Formation energy, Young's modulus and Debye temperature computed for crystals of four elements

The table lists formation energy, Young's modulus and Debye temperature for 7 crystals of four elements, calculated with PBEsol in VASP 6.6.1.

```
crystal              formation energy (eV/atom)  Young's modulus (GPa)  elastic Debye temperature (K)
NaAgH2O2 (Pma2)                          −0.939                     37                         271.33
HgPb3Te3Se (Amm2)                        −0.299                     43                         149.37
GaInSbAs (Pmm2)                          −0.135                     71                         241.96
GaInCu2O4 (P-3m1)                        −1.248                    119                         381.18
Ca6SiGeO2 (P4/mmm)                       −1.593                    127                         506.25
Nb4Co4Sn3Pb (P-43m)                      −0.292                    207                         374.83
LaYB4C4 (P4/m)                           −0.473                    297                         741.24
```

- In general, where the Young's modulus is higher, the Debye temperature is higher too.
- Compare HgPb3Te3Se (Young's modulus 43 GPa, Debye temperature 149.37 K) with NaAgH2O2 (Young's modulus 37 GPa, Debye temperature 271.33 K). Here the crystal with the higher Young's modulus has the lower Debye temperature.
- The highest Young's modulus in the table belongs to LaYB4C4 (297 GPa), the lowest to NaAgH2O2 (37 GPa).

The calculations leave open whether every crystal here can be made. Several may exist only on paper.